### Calculated density and volume per atom for crystals that contain silicon

This page collects 13 crystals that contain silicon together with their density and volume per atom, which we calculated with rigid-ion Morse using LAMMPS. Unlike the other columns, the mean atomic mass comes straight from the formula rather than from the calculations.

```json
[
  {"crystal": "SiO2 (Pccn)", "density (g/cm³)": 2.44, "mean atomic mass (u)": 20.03, "volume per atom (Å³)": 13.66},
  {"crystal": "SiO2 (rutile)", "density (g/cm³)": 3.98, "mean atomic mass (u)": 20.03, "volume per atom (Å³)": 8.35},
  {"crystal": "SiO2 (P6_422)", "density (g/cm³)": 2.40, "mean atomic mass (u)": 20.03, "volume per atom (Å³)": 13.85},
  {"crystal": "MgSiO3 (Pbcn)", "density (g/cm³)": 3.02, "mean atomic mass (u)": 20.08, "volume per atom (Å³)": 11.03},
  {"crystal": "CaMgSi2O6 (C2/c)", "density (g/cm³)": 3.19, "mean atomic mass (u)": 21.65, "volume per atom (Å³)": 11.27},
  {"crystal": "TiSi3O8 (Immm)", "density (g/cm³)": 4.06, "mean atomic mass (u)": 21.68, "volume per atom (Å³)": 8.88},
  {"crystal": "TiSiO4 (F222)", "density (g/cm³)": 2.38, "mean atomic mass (u)": 23.32, "volume per atom (Å³)": 16.30},
  {"crystal": "Ca2TiSiO6 (Fm-3m)", "density (g/cm³)": 3.99, "mean atomic mass (u)": 25.21, "volume per atom (Å³)": 10.49},
  {"crystal": "Ca4Ti2SiGeO12 (I4/mmm)", "density (g/cm³)": 4.24, "mean atomic mass (u)": 27.44, "volume per atom (Å³)": 10.74},
  {"crystal": "SiGeO4 (C2/m)", "density (g/cm³)": 5.13, "mean atomic mass (u)": 27.45, "volume per atom (Å³)": 8.88},
  {"crystal": "SiGeO4 (Cc)", "density (g/cm³)": 3.02, "mean atomic mass (u)": 27.45, "volume per atom (Å³)": 15.12},
  {"crystal": "SiGeO4 (P-6m2)", "density (g/cm³)": 2.42, "mean atomic mass (u)": 27.45, "volume per atom (Å³)": 18.86},
  {"crystal": "SnSiO4 (P4_122)", "density (g/cm³)": 2.61, "mean atomic mass (u)": 35.13, "volume per atom (Å³)": 22.38}
]
```

The volume per atom ranges from 8.35 Å³ for SiO2 (rutile) up to 22.38 Å³ for SnSiO4. On the whole, the density runs against the volume per atom: where the volume per atom is larger, the density tends to be lower. Ca4Ti2SiGeO12 and SiO2 (rutile) break the pattern: Ca4Ti2SiGeO12 has the larger volume per atom of the two (10.74 Å³ versus 8.35 Å³), and still its density (4.24 g/cm³) is higher than that of SiO2 (rutile) (3.98 g/cm³). Density is the mean atomic mass divided by the volume per atom, so the higher density of Ca4Ti2SiGeO12 compared with SiO2 (rutile), despite its larger volume per atom, comes down to heavier atoms: 27.44 u on average for Ca4Ti2SiGeO12 against 20.03 u for SiO2 (rutile).